## Survey of density, formation energy, band gap and volume per atom across crystals of space group Imma that contain lead

Calculations with r2SCAN in VASP 6.6.1 provided the density, formation energy, band gap and volume per atom of 8 crystals of space group Imma that contain lead, which are presented in the following table.

| crystal | density (g/cm³) | formation energy (eV/atom) | band gap (eV) | volume per atom (Å³) |
|---|---|---|---|---|
| InRuPb | 10.356 | 0.169 | 0.00 | 22.614 |
| KPbP | 5.500 | −0.129 | 0.00 | 27.902 |
| Sn3PbSeS3 | 5.950 | −0.458 | 0.00 | 25.763 |
| MgSn2PbTe4 | 6.418 | −0.472 | 0.00 | 31.673 |
| PdPbS2 | 7.004 | −0.505 | 0.42 | 22.390 |
| SrPbO3 | 7.629 | −1.950 | 0.64 | 14.925 |
| BaPbO3 | 8.224 | −1.956 | 0.30 | 15.852 |
| HfPbO3 | 10.438 | −2.853 | 2.67 | 13.798 |

The data suggest an inverse tendency: where the band gap is larger, the volume per atom is usually smaller. An exception is PdPbS2. Its band gap (0.42 eV) is larger than that of BaPbO3 (0.30 eV), yet its volume per atom, 22.390 Å³, is larger than the 15.852 Å³ of BaPbO3. Taking separately the 3 crystals that contain oxygen, one finds a mean band gap of 1.20 eV for them and of 0.08 eV for the rest.